For 10 sheets that contain germanium, we calculated the energy above the bulk and minimum direct gap with rVV10 as implemented in VASP 6.6.1.

| crystal | form | energy above the bulk (J/m²) | minimum direct gap (eV) |
|---|---|---|---|
| Sc2Ge2Se5 | 2 layers | 0.35 | 0.93 |
| GeBiTe3 | 4 layers | 0.38 | 0.29 |
| InGe2SbS5 | single layer | 0.40 | 0.98 |
| GeBi2Te2S2 | single layer | 0.41 | 1.01 |
| MgGeSn2O4 | single layer | 0.45 | 2.41 |
| Ge4NClF4 | 2 layers | 0.45 | 1.84 |
| GeSnSeS | single layer | 0.47 | 1.37 |
| GeSe | single layer | 0.50 | 1.22 |
| GeSb2Te3Se | single layer | 0.52 | 0.73 |
| GeSnSe2 | 3 layers | 0.57 | 0.65 |

For these crystals, knowing the minimum direct gap says little about the energy above the bulk. GeSnSe2 shows the highest energy above the bulk, 0.57 J/m². At the other end, Sc2Ge2Se5 has the lowest energy above the bulk, 0.35 J/m². The mean energy above the bulk is 0.50 J/m² among the 3 crystals that contain tin and 0.43 J/m² among the others.